Calculations with r2SCANh, carried out in the unnamed code, provide the gap between filled and empty levels and maximum atomic spin moment of the 13 point defects in crystals that contain oxygen listed in the table below. Prior to these calculations, the crystal structures were relaxed with PBE.

```
crystal       crystal structure                                      defect  gap between filled and empty levels (eV)  max. spin moment of an atom (μB)
Mg2SiO4                  spinel                  Cu-doped, cell of 56 atoms                                      0.00                              0.67
WMoO6                      P4mm                   N-doped, cell of 32 atoms                                      0.00                              0.54
BaSr2MgGe2O8              P-3m1                   N-doped, cell of 28 atoms                                      0.00                              0.64
BaTiO3                     P4mm                Ba vacancy, cell of 39 atoms                                      0.00                              0.16
Sc2TaNbO8                    P2           Cu interstitial, cell of 25 atoms                                      0.00                              0.20
Li2PNO6                     R32                                    12.5% Pt                                      0.00                              0.86
Zn2Al3InO8                   Cm  Al vacancy (site 2 of 3), cell of 27 atoms                                      0.33                              0.58
Li2MgMn3O8                 R-3m         Li-on-Mn antisite, cell of 28 atoms                                      0.48                              2.64
NaNbO3                      R3c                   N-doped, cell of 30 atoms                                      0.94                              0.61
SrWO4                  I4_1/amd                                       25% V                                      0.97                              0.26
La2Ti2O7                  Fd-3m                  Ce-doped, cell of 44 atoms                                      1.22                              0.91
Al2O3                      C2/m                                    8.33% Ge                                      1.31                              0.18
ZrHfTi2O8                   I-4  Ti vacancy (site 2 of 2), cell of 23 atoms                                      1.72                              0.75
```

Within this table, the gap between filled and empty levels and the maximum atomic spin moment show no clear relation to each other. A mean gap between filled and empty levels of 0.98 eV is found for the 3 crystals that contain titanium, compared with 0.40 eV for the rest of the table.